Below you will find 9 crystals of two elements, together with their volume per atom and density. These numbers were calculated using VASP 6.6.1 and PBE. The mean atomic mass is included for comparison. It follows from the formula rather than from the calculations.

```
crystal             volume per atom (Å³)  mean atomic mass (u)  density (g/cm³)
Be2S3 (I4/mmm)                      15.0                  22.8            2.535
SiO2 (I-42d)                        15.5                  20.0            2.143
GaMo (P4/nmm)                       15.6                  82.8            8.835
KOs (WC type)                       19.4                 114.7            9.810
Mg7Se (P-3m1)                       24.1                  31.1            2.144
Y3Rh (Cu3Au type)                   25.3                  92.4            6.066
InP (wurtzite)                      26.4                  72.9            4.578
WSe3 (ReO3 type)                    30.2                 105.2            5.778
SnSe (zinc blende)                  39.0                  98.8            4.210
```

As a rule, crystals with a higher density also have a higher mean atomic mass, though there are exceptions. Not every pair follows this. The mean atomic mass of GaMo (82.8 u) is lower than that of WSe3 (105.2 u), even though GaMo has a higher density, 8.835 g/cm³ against 5.778 g/cm³.

Why is WSe3 less dense than GaMo when its atoms are heavier? Its volume per atom is 30.2 Å³, against 15.6 Å³ for GaMo. Density is the mean atomic mass divided by the volume per atom, so the extra room more than makes up for the extra mass. Of the crystals in the table, KOs has the highest density, at 9.810 g/cm³, and SiO2 has the lowest, at 2.143 g/cm³.